## Calculated density and band gap of crystals that contain oxygen

For 10 crystals that contain oxygen, the density and band gap given below were calculated with PBEsol in VASP.

| crystal | density (g/cm³) | band gap (eV) |
|---|---|---|
| TiWO4 (Pmmm) | 7.572 | 0.00 |
| FeCo2O4 (spinel) | 6.103 | 0.00 |
| CoCuO4 (Cmmm) | 5.699 | 0.00 |
| Ba4Hf3NbO12 (Im-3m) | 8.034 | 0.00 |
| Zn2CdO3 (I4/mmm) | 7.318 | 0.00 |
| SrBiO3 (C2/m) | 7.363 | 0.28 |
| MgCd3O4 (P-43m) | 5.860 | 0.40 |
| LiMg14BiO16 (P4/mmm) | 4.241 | 2.35 |
| ZnAl2Ga2CdO8 (Imm2) | 5.636 | 2.51 |
| NaLiNb2O6 (C2/c) | 3.957 | 3.81 |

The density broadly decreases as the band gap increases across the table. The trend does not hold for SrBiO3 relative to CoCuO4. The band gap is larger for SrBiO3 (0.28 eV) than for CoCuO4 (0.00 eV), while the density is higher for SrBiO3 (7.363 g/cm³) than for CoCuO4 (5.699 g/cm³). The lowest density, 3.957 g/cm³, belongs to NaLiNb2O6, and the highest, 8.034 g/cm³, to Ba4Hf3NbO12. Calculated with PBEsol, band gaps tend to fall short of measured ones.